Calculations with LAK in VASP 6.6.1 give the minimum direct gaps for the 11 crystals of space group Fm-3m in the table below. The crystal structures used here had been relaxed beforehand with PBE. The mean atomic mass is not a result of the calculations. It follows directly from the formula of each crystal.

```
crystal,minimum direct gap (eV),mean atomic mass (u)
Cs2HfI6,2.7,134
InPb2BiO6,0.3,83
SrPb2TeO6,2.7,73
CaPb2TeO6,3.1,68
MgPb2TeO6,3.2,66
Cs2PbF6,4.4,65
Sr2SnPbO6,0.5,60
Ba2LiReO6,2.3,56
BaTi2PbO6,2.3,54
BaSrTi2O6,2.3,42
Y2ScAlO6,3.1,35
```

The minimum direct gap is largest for Cs2PbF6, at 4.4 eV, and smallest for InPb2BiO6, at 0.3 eV. If we sort the crystals by mean atomic mass, their minimum direct gap follows no clear pattern. A clear trend appears in MgPb2TeO6 3.2 eV, CaPb2TeO6 3.1 eV, SrPb2TeO6 2.7 eV: as one element moves down its group, the minimum direct gap goes down at each step. Keep in mind that such calculations cannot show whether every one of these crystals can be made, and some are known only on paper.